### Crystals that contain antimony: mean nearest-neighbour distance, effective hole mass and effective electron mass

The following table reports calculated mean nearest-neighbour distance, effective hole mass and effective electron mass for 13 crystals that contain antimony. The calculations were made with PBEsol+D3, and SIESTA was used throughout.

| crystal | structure | mean nearest-neighbour distance (Å) | hole mass (mₑ) | electron mass (mₑ) |
|---|---|---|---|---|
| Sr2Sb2S3O2 | C2/m | 2.3367 | 0.422 | 0.362 |
| K2AgSbCl6 | Fm-3m | 2.7899 | 0.321 | 0.354 |
| Cs2AgSbCl6 | Fm-3m | 2.8310 | 0.346 | 0.353 |
| CsKAgSbCl6 | F-43m | 2.8103 | 0.333 | 0.353 |
| Al3SbAsP | P3m1 | 2.4499 | 0.249 | 0.329 |
| InSbSe3 | R3m | 2.7666 | 0.275 | 0.237 |
| Al2SbAs | P3m1 | 2.5215 | 0.233 | 0.104 |
| Ga6SbAs2P3 | Cm | 2.3945 | 0.147 | 0.063 |
| Al2InSb3 | P3m1 | 2.6865 | 0.127 | 0.059 |
| AlIn4SbAsP3 | P1 | 2.4995 | 0.129 | 0.055 |
| AlIn4SbAs2P2 | C2 | 2.5110 | 0.094 | 0.040 |
| AlGa2Sb3 | P3m1 | 2.6489 | 0.067 | 0.027 |
| AlIn4SbAs3P | P1 | 2.5288 | 0.063 | 0.026 |

As a rule, the effective hole mass and the effective electron mass rise together in this table, although individual crystals may depart from this. The tendency does not hold for Cs2AgSbCl6 and K2AgSbCl6. With an effective hole mass of 0.346 mₑ, Cs2AgSbCl6 lies above K2AgSbCl6 at 0.321 mₑ, yet the effective electron mass of Cs2AgSbCl6 is smaller, with 0.353 mₑ against 0.354 mₑ. Of the crystals listed, 7 contain aluminium. Their mean effective hole mass is 0.137 mₑ, compared with 0.307 mₑ for the others. At the upper end of the range in effective hole mass stands Sr2Sb2S3O2, with 0.422 mₑ. At the lower end stands AlIn4SbAs3P, with 0.063 mₑ.